Calculations with PET-MAD-S 1.6 in UPET gave the bulk modulus, minimum optical phonon frequency, volume per atom and Young's modulus shown here. The set covers 8 crystals that contain oxygen.

```
crystal	bulk modulus (GPa)	min. optical phonon at Γ (cm⁻¹)	volume per atom (Å³)	Young's modulus (GPa)
SnSiO4 (Cmmm)	253.4	153.39	9.88	353
AlInO3 (P6_3/mmc)	203.2	96.78	10.87	256
PbTiO3 (cubic perovskite)	176.0	-168.25	12.18	245
HfO2 (P4_2/mnm)	223.5	100.45	12.53	281
CrWO6 (P4/mmm)	222.5	-598.96	12.73	314
MoTeO6 (Cmcm)	208.3	-218.07	13.58	319
SrZrO3 (cubic perovskite)	158.2	-72.11	14.23	235
MoTe2O9 (Cmmm)	160.6	-393.11	14.65	275
```

A higher minimum optical phonon frequency usually goes with a smaller volume per atom in this table. Not all pairs follow the trend. SrZrO3 has a higher minimum optical phonon frequency than CrWO6 (-72.11 cm⁻¹ vs. -598.96 cm⁻¹). Its volume per atom is larger, though: 14.23 Å³ vs. 12.73 Å³. The volume per atom spans from 9.88 Å³ for SnSiO4 to 14.65 Å³ for MoTe2O9.

A negative frequency in this table stands for an imaginary frequency. An imaginary frequency means that the structure is not stable in this form.